Computed formation energy and lattice parameter a for crystals of space group R3m that contain carbon

For 8 crystals of space group R3m that contain carbon I have computed the formation energy and lattice parameter a with LDA, using Quantum ESPRESSO 7.5. The results are collected in the table below.

| crystal | formation energy (eV/atom) | a (Å) |
|---|---|---|
| GePb5C4 | 1.328 | 3.79 |
| HfTi4CN4 | −1.936 | 3.01 |
| Zr2Hf2C3N | −1.317 | 3.24 |
| TiNbC | −0.598 | 3.07 |
| ZrNbC | −0.560 | 3.19 |
| HfNbC | −0.593 | 3.16 |
| ZrSiC2 | 0.037 | 3.26 |
| NbBiC2 | 0.845 | 3.44 |

- No crystal in the table exceeds GePb5C4 in lattice parameter a (3.79 Å), and none falls below HfTi4CN4 (3.01 Å).
- By and large, lattice parameter a and formation energy move in the same direction in this table.
- I note an exception in Zr2Hf2C3N and HfNbC. Although Zr2Hf2C3N has a larger lattice parameter a (3.24 Å) than HfNbC (3.16 Å), its formation energy of −1.317 eV/atom is lower than the −0.593 eV/atom found for HfNbC.
- The 3 crystals that contain hafnium have a mean lattice parameter a of 3.14 Å, the others one of 3.35 Å.